Computed change in volume per atom, maximum atomic spin moment and substitution energy of point defects in crystals that contain indium

Calculated here with PBEsol in the unnamed plane-wave code: change in volume per atom, maximum atomic spin moment and substitution energy of 19 point defects in crystals that contain indium, one row per crystal.

| crystal | crystal structure | defect | change in volume (%) | max. spin moment of an atom (μB) | substitution energy (eV) |
|---|---|---|---|---|---|
| InCuO2 | R-3m | P-doped, cell of 28 atoms | 4.4 | 0.103 | 4.49 |
| MnInO3 | P6_3/mmc | Sn-doped, cell of 30 atoms | 3.8 | 3.384 | 1.01 |
| Sc2GaInO6 | R3 | Cd-doped, cell of 40 atoms | 2.4 | 0.108 | 3.95 |
| In2Si2O7 | C2/m | Pb-doped, cell of 33 atoms | 1.9 | 0.190 | 2.23 |
| InNi3 | Cu3Au type | Au-doped, cell of 32 atoms | 1.8 | 0.274 | -0.01 |
| InAlN2 | Cm | C-doped, cell of 36 atoms | 0.8 | 0.297 | 4.03 |
| In2FeS4 | spinel | Cl-doped, cell of 28 atoms | 0.7 | 2.986 | -0.44 |
| MgGaInO4 | R3m | Cd-doped, cell of 28 atoms | 0.6 | 0.150 | 2.96 |
| In2SeS2 | I4_1md | P-doped, cell of 40 atoms | 0.6 | 0.379 | 2.16 |
| ScInN2 | Cm | C-doped, cell of 36 atoms | 0.5 | 0.440 | 3.64 |
| ScIn2Cu3O6 | C2/m | N-doped, cell of 36 atoms | 0.1 | 0.146 | 3.99 |
| In2S3 | R-3c | Ag-doped, cell of 40 atoms | -0.5 | 0.356 | 2.68 |
| MgIn4HgS8 | F-43m | Au-doped, cell of 56 atoms | -0.6 | 0.160 | 1.28 |
| InCuSe2 | I-42d | W-doped, cell of 40 atoms | -0.8 | 0.581 | 3.20 |
| MgInAg2F7 | Imma | Cd-doped, cell of 44 atoms | -0.8 | 0.255 | 2.18 |
| In2CS | P3m1 | Ti-doped, +1% biaxial strain in the (0001) plane, cell of 36 atoms | -0.8 | 0.434 | -0.96 |
| InHgAsSe | R3m | Ti-doped, cell of 28 atoms | -1.1 | 0.625 | 0.08 |
| In4Co7Au | P2/m | Al-doped, cell of 24 atoms | -1.8 | 1.894 | -1.37 |
| InGaZnO4 | R3m | Cr-doped, cell of 28 atoms | -2.5 | 2.577 | -0.36 |

Sorting by maximum atomic spin moment roughly reverses the order by substitution energy, with a larger maximum atomic spin moment usually meaning a lower substitution energy. Not every pair follows the tendency. The maximum atomic spin moment of C-doped ScInN2 is larger than that of Au-doped MgIn4HgS8 (0.440 μB versus 0.160 μB), while its substitution energy of 3.64 eV is higher than the 1.28 eV of Au-doped MgIn4HgS8. Range of maximum atomic spin moment: from 0.103 μB for P-doped InCuO2 up to 3.384 μB for Sn-doped MnInO3. Defect energies are for neutral defects, with atoms exchanged with the pure elements.